# Crystals that contain selenium: minimum optical phonon frequency, shear modulus and density

This table lists the minimum optical phonon frequency, shear modulus and density of 9 crystals that contain selenium. The values were calculated with PET-MAD-S 1.6 in UPET 0.3.1.

```json
[
  {"crystal": "GaAuTeSe", "structure": "P3m1", "min. optical phonon at Γ (cm⁻¹)": 29, "shear modulus (GPa)": 7.4, "density (g/cm³)": 7.11},
  {"crystal": "KSbSe2", "structure": "P2/c", "min. optical phonon at Γ (cm⁻¹)": 24, "shear modulus (GPa)": 6.3, "density (g/cm³)": 3.99},
  {"crystal": "Ge3Se2S", "structure": "P-3m1", "min. optical phonon at Γ (cm⁻¹)": -121, "shear modulus (GPa)": 36.2, "density (g/cm³)": 5.23},
  {"crystal": "LuYSe2F2", "structure": "R-3m", "min. optical phonon at Γ (cm⁻¹)": 45, "shear modulus (GPa)": 34.8, "density (g/cm³)": 6.21},
  {"crystal": "CuAgSnSe3", "structure": "Cm", "min. optical phonon at Γ (cm⁻¹)": 32, "shear modulus (GPa)": 16.3, "density (g/cm³)": 5.72},
  {"crystal": "Zn5TeSe2S2", "structure": "R3m", "min. optical phonon at Γ (cm⁻¹)": 37, "shear modulus (GPa)": 30.1, "density (g/cm³)": 4.98},
  {"crystal": "Cd3TeSeS", "structure": "Cm", "min. optical phonon at Γ (cm⁻¹)": 36, "shear modulus (GPa)": 14.0, "density (g/cm³)": 5.39},
  {"crystal": "Hg10TeSe8S", "structure": "Cm", "min. optical phonon at Γ (cm⁻¹)": 16, "shear modulus (GPa)": 12.7, "density (g/cm³)": 7.76},
  {"crystal": "Hg8Te4Se3S", "structure": "C2/m", "min. optical phonon at Γ (cm⁻¹)": -72, "shear modulus (GPa)": 15.7, "density (g/cm³)": 9.59}
]
```

Hg8Te4Se3S has a density of 9.59 g/cm³. This is the highest density in the table. KSbSe2 has the lowest density, at 3.99 g/cm³. I could not find a clear trend between the density and the minimum optical phonon frequency in this table. A mean density of 6.97 g/cm³ is found for the 5 crystals that contain tellurium. The remaining crystals give a mean of 5.29 g/cm³. The phonon frequencies are collected in the table. A frequency below zero in the table is really an imaginary frequency. It tells us that this form of the structure is not stable.